Calculated electronic permittivity and static permittivity for crystals that contain fluorine

For 12 crystals that contain fluorine, we calculated the electronic permittivity and static permittivity with PBEsol, running Quantum ESPRESSO 7.5. Here is what came out. We did not calculate the mean atomic mass. It is simply worked out from the formula.

| crystal | electronic relative permittivity | mean atomic mass (u) | static relative permittivity |
|---|---|---|---|
| ZnCd2Br4F2 (I4/mmm) | 3.3 | 72.0 | 15.56 |
| PbF2 (rutile) | 3.1 | 81.7 | 16.76 |
| BaLiF3 (cubic perovskite) | 2.7 | 40.3 | 14.63 |
| BaCaF4 (R-3m) | 2.4 | 42.2 | 12.41 |
| YHF2 (P4/mmm) | 2.4 | 32.0 | 7.29 |
| CaCdF4 (Cmmm) | 2.3 | 38.1 | 7.06 |
| ScF3 (ReO3 type) | 2.2 | 25.5 | 8.21 |
| CsRb3F4 (Pm-3m) | 2.2 | 58.2 | 8.37 |
| GaF3 (ReO3 type) | 2.2 | 31.7 | 6.43 |
| CsK3F4 (Pm-3m) | 2.1 | 40.8 | 11.38 |
| RbAsF6 (R-3) | 2.0 | 34.3 | 5.64 |
| LiPF6 (R-3) | 1.9 | 19.0 | 5.69 |

Of the crystals in the table, PbF2 has the highest static permittivity, at 16.76, and RbAsF6 the lowest, at 5.64. On the whole, the static permittivity follows the mean atomic mass upward, although some crystals may not fit the trend. CsRb3F4 and BaLiF3 go against this. The mean atomic mass of CsRb3F4 is higher (58.2 u versus 40.3 u), but its static permittivity, 8.37, is lower than the 14.63 of BaLiF3.